### Band gap and ionisation energy, films with (111) faces

Listed below are 6 films with (111) faces. Their band gap and ionisation energy were calculated in SIESTA 5.4.2 with LDA. Before these calculations, all structures were relaxed with PBEsol.

<table>
<tr><th>crystal</th><th>film</th><th>band gap (eV)</th><th>ionisation energy (eV)</th></tr>
<tr><td>CaMg3Si2(111)</td><td>15 Å, Ca at the surface</td><td>0.512</td><td>0.908</td></tr>
<tr><td>Ge3H(111)</td><td>10 Å, H-capped, H at the surface</td><td>0.472</td><td>4.541</td></tr>
<tr><td>Mg2Si(111)</td><td>15 Å, Mg at the surface</td><td>0.467</td><td>3.133</td></tr>
<tr><td>Ge3Cl(111)</td><td>10 Å, H-capped, Cl at the surface</td><td>0.267</td><td>5.945</td></tr>
<tr><td>Mg3BeSi2(111)</td><td>15 Å, Be at the surface</td><td>0.239</td><td>4.898</td></tr>
<tr><td>Ge3F(111)</td><td>10 Å, H-capped, F at the surface</td><td>0.188</td><td>7.231</td></tr>
</table>

On the whole, the higher the ionisation energy, the smaller the band gap. Ge3H(111) and Mg2Si(111) go against this. Ge3H(111) has the higher ionisation energy (4.541 eV against 3.133 eV) but a larger band gap (0.472 eV against 0.467 eV).